Here we give the longitudinal speed of sound, Poisson's ratio and transverse speed of sound of 6 crystals of space group R3m that contain selenium. The values come from PBE calculations in GPAW.

| crystal | longitudinal speed of sound (km/s) | Poisson's ratio | transverse speed of sound (km/s) |
|---|---|---|---|
| GeSe | 3.6 | 0.22 | 2.2 |
| GeSnTeSe | 3.2 | 0.23 | 1.9 |
| Ge4TeSe3 | 3.4 | 0.24 | 2.0 |
| Zn2TeSe | 3.9 | 0.29 | 2.1 |
| ZnHgSeS | 3.5 | 0.33 | 1.8 |
| MgHgTeSe | 3.1 | 0.35 | 1.5 |

Zn2TeSe has the highest longitudinal speed of sound in the table, 3.9 km/s. MgHgTeSe has the lowest, 3.1 km/s. The table shows a trend. When the transverse speed of sound is higher, the longitudinal speed of sound is mostly higher too. Among the departures from this tendency is GeSe. Its transverse speed of sound of 2.2 km/s exceeds the 2.1 km/s of Zn2TeSe, whereas its longitudinal speed of sound (3.6 km/s) is lower than the 3.9 km/s found for Zn2TeSe.